### Computed minimum direct gaps of selected crystals of space group R-3m that contain sulfur

Calculated values of minimum direct gaps for 17 crystals of space group R-3m that contain sulfur follow. Method: HSE06. Program: VASP. All structures had been relaxed with PBE prior to the calculations. The mean atomic mass requires no calculation beyond the formula.

| crystal | mean atomic mass (u) | minimum direct gap (eV) |
|---|---|---|
| Pb7Se5S2 | 136 | 0.894 |
| Pb4SeS3 | 125 | 0.958 |
| PbSnS2 | 98 | 0.387 |
| CdPbS2 | 96 | 1.753 |
| PtPb3S8 | 89 | 0.842 |
| YTlS2 | 89 | 3.288 |
| ZnPbS2 | 84 | 1.476 |
| PtSn3S8 | 67 | 1.941 |
| YAgS2 | 65 | 3.333 |
| Cs2Ga2SO3 | 61 | 3.334 |
| Zr3PtS8 | 60 | 1.458 |
| RbYS2 | 60 | 4.036 |
| Cs2Sc2SO3 | 54 | 4.073 |
| Cs2Al2SO3 | 50 | 4.819 |
| Ti3PtS8 | 50 | 0.846 |
| KYS2 | 48 | 4.134 |
| NaYS2 | 44 | 4.202 |

In most cases, the mean atomic mass is lower where the minimum direct gap is larger. One case against the trend: for YTlS2 the minimum direct gap is 3.288 eV and the mean atomic mass is 89 u, for Ti3PtS8 the minimum direct gap is 0.846 eV and the mean atomic mass is 50 u. The larger minimum direct gap here comes with the higher mean atomic mass. Averaged over the 6 crystals that contain lead, the minimum direct gap is 1.052 eV. Averaged over the others, it is 3.224 eV. The minimum direct gap of PtPb3S8 and of Ti3PtS8 is almost equal, 0.842 eV against 0.846 eV. The mean atomic mass is not: 89 u against 50 u.